Below are the calculated elastic constant C44, longitudinal speed of sound and mean nearest-neighbour distance of 10 crystals of three elements. The calculations used MACE-MPA-0 as implemented in MACE. The mean atomic mass depends only on the formula of a crystal and is therefore not part of the calculated results.

```
crystal    structure  C44 (GPa)  mean atomic mass (u)  longitudinal speed of sound (km/s)  mean nearest-neighbour distance (Å)
Ni4Te3Se       P-6m2         20                  87.1                               4.083                                2.624
Co6WMo         P-6m2        109                  79.2                               6.230                                2.493
Zr2BC         P4/mmm        118                  51.3                               7.892                                2.405
Fe3Co4Ni5     P4/mmm        119                  58.1                               5.861                                2.503
Fe4Co3Ni       Im-3m        141                  57.4                               6.228                                2.475
CoPt3Si4        I4mm         79                  94.6                               5.131                                2.397
SiSn3O8          R-3         97                  42.7                               7.500                                1.917
Ga2SiS         I-42d         31                  49.9                               5.122                                2.403
InMo4S8        F-43m         49                  58.1                               5.500                                2.391
ZnCo3N         Pm-3m         83                  51.2                               6.421                                2.020
```

In most pairs of crystals, the one with the higher elastic constant C44 also has the higher longitudinal speed of sound. A departure from this pattern is seen for Fe3Co4Ni5 and SiSn3O8. Their elastic constants C44 are 119 GPa and 97 GPa, so Fe3Co4Ni5 has the higher elastic constant C44, but the longitudinal speeds of sound are 5.861 km/s and 7.500 km/s, so the longitudinal speed of sound of Fe3Co4Ni5 is lower. Here, too, the tendency does not hold. For Fe4Co3Ni, the elastic constant C44 is higher than for Zr2BC (141 GPa and 118 GPa), whereas the longitudinal speed of sound is lower (6.228 km/s and 7.892 km/s). Among the 5 crystals that contain cobalt, the elastic constant C44 averages 106 GPa. For the remaining crystals, the average is 63 GPa.